For each of 8 crystals that contain nickel the table gives density of states near the Fermi level, net spin moment per atom and degree of spin polarisation near the Fermi level from PBE calculations run in FLEUR.

```
crystal	structure	DOS within 0.2 eV of the Fermi level (states/eV per atom)	net moment per atom (μB)	degree of spin polarisation (%)
Fe2Ni5Pt	Pmmm	0.786	1.2	57.23
FeNi3	Pmmn	0.892	1.2	62.56
FeCoNi2	P4mm	0.980	1.4	64.38
Fe2Ni3	I4/mmm	1.002	1.5	68.46
InNi3	Cu3Au type	1.004	0.2	52.56
Co4Ni3Cu	P-4m2	1.100	1.1	70.62
MnNi4Pt2Ru	Pmm2	1.264	1.0	3.57
NiIr2	CdI2 type	1.351	0.0	5.26
```

On the whole, the density of states near the Fermi level is lower for crystals whose net spin moment per atom is larger. An exception: Fe2Ni3 has a larger net spin moment per atom than Fe2Ni5Pt (1.5 μB against 1.2 μB), yet its density of states near the Fermi level is higher (1.002 states/eV per atom against 0.786 states/eV per atom). Of all entries, Fe2Ni3 reaches the largest net spin moment per atom, 1.5 μB, while NiIr2 has the smallest net spin moment per atom, 0.0 μB.